Calculations with LDA in VASP 6.6.1 gave the maximum zone-centre phonon frequency without LO shift, minimum optical phonon frequency and volume per atom listed here for 16 crystals of space group P6_3/mmc.

```
crystal  max. phonon at Γ, no LO shift (cm⁻¹)  min. optical phonon at Γ (cm⁻¹)  volume per atom (Å³)
InTe                                   207.65                             18.2                  33.9
NaIn2                                  167.84                             32.1                  24.6
Na2MgZn                                212.37                             56.2                  23.6
Ge                                     293.61                             47.1                  22.2
Mg3Sn                                  257.80                             81.7                  21.3
SiGe                                   475.32                             59.6                  21.1
AlS                                    499.77                             26.9                  20.9
SrO                                    337.23                            125.0                  19.4
Ti2Ga                                  308.32                            106.0                  15.0
ZrBeSi                                 684.47                            190.9                  14.0
Zr2SN2                                 641.18                             76.7                  14.0
ScAl3C3                                801.19                             55.1                  11.3
MgO                                    557.94                            297.1                  10.7
NaTaO2                                 675.56                             61.6                  10.5
NbMoN2                                 619.00                            139.5                  10.0
Li3N                                   639.92                            243.6                   8.0
```

A larger volume per atom tended to go with a lower maximum zone-centre phonon frequency without LO shift. This did not hold for ZrBeSi and NbMoN2. ZrBeSi had a larger volume per atom (14.0 Å³, against 10.0 Å³ for NbMoN2), and yet its maximum zone-centre phonon frequency without LO shift was higher: 684.47 cm⁻¹ against 619.00 cm⁻¹.

Volumes from LDA are usually a little smaller than measured ones, which makes the densities slightly too high.